This table collects the elastic constant C11, bulk modulus, elastic constant C44 and mean nearest-neighbour distance of 6 crystals that contain nitrogen. The values come from SevenNet-0+D3(BJ) calculations carried out in SevenNet.

```
crystal	structure	C11 (GPa)	bulk modulus (GPa)	C44 (GPa)	mean nearest-neighbour distance (Å)
Ca2NCl	P-3m1	121.1	59.53	17	2.56
Ca2HN	P-3m1	118.7	52.78	20	2.46
Ca2NF	P-3m1	139.9	68.19	7	2.44
Y3ScAl4In4N12	P3m1	267.5	177.89	87	2.21
SiGe5N8	F-43m	378.4	259.92	189	1.89
ZnGeN2	R3m	265.9	162.53	58	1.88
```

At the two ends of the range in mean nearest-neighbour distance stand Ca2NCl, with 2.56 Å, and ZnGeN2, with 1.88 Å. Crystals with a larger mean nearest-neighbour distance tend to have a lower elastic constant C11. An exception is Ca2NCl. With a larger mean nearest-neighbour distance than Ca2HN (2.56 Å and 2.46 Å), it has the higher elastic constant C11 (121.1 GPa and 118.7 GPa). With almost equal mean nearest-neighbour distances, 1.89 Å for SiGe5N8 and 1.88 Å for ZnGeN2, the two crystals still differ markedly in elastic constant C11: 378.4 GPa against 265.9 GPa.